HSE03 calculations in VASP give the band gaps of the 13 crystals that contain nitrogen listed here. Relaxation of the structures was done separately, with r2SCAN. Unlike the other columns, the mean atomic mass comes from the formula alone.

```
crystal    structure  mean atomic mass (u)  band gap (eV)
GaIn3N4           Pc                 58.78          0.886
HfTiCrN3        Imm2                 53.40          0.000
YScIn2N4        P4mm                 52.44          1.450
ScAlIn2N4         Cm                 44.70          2.478
ScGaN2          P3m1                 35.67          3.153
Ga3AsN2       Cmc2_1                 52.02          2.179
Y2AlIn3N6         Cm                 52.77          1.223
Y2In3BN6          Cm                 51.43          1.389
AlIn3N4           Pc                 53.43          1.288
GaB2PN2         P3m1                 25.06          1.344
ZrHf2W3N6         P3                 90.31          0.000
In2SbN         P-4m2                 91.35          0.000
AlGa2B3N6         Cm                 23.57          4.046
```

Averaged over the 5 crystals that contain gallium, the band gap is 2.322 eV, against 0.979 eV for the others. Crystals with a higher mean atomic mass mostly have a smaller band gap. Exceptions exist. For Ga3AsN2, the mean atomic mass is 52.02 u and the band gap 2.179 eV, for GaB2PN2 they are 25.06 u and 1.344 eV, so the mean atomic mass of Ga3AsN2 is higher while its band gap is larger. The calculations do not settle whether these crystals can be made, and some of them have never existed outside paper.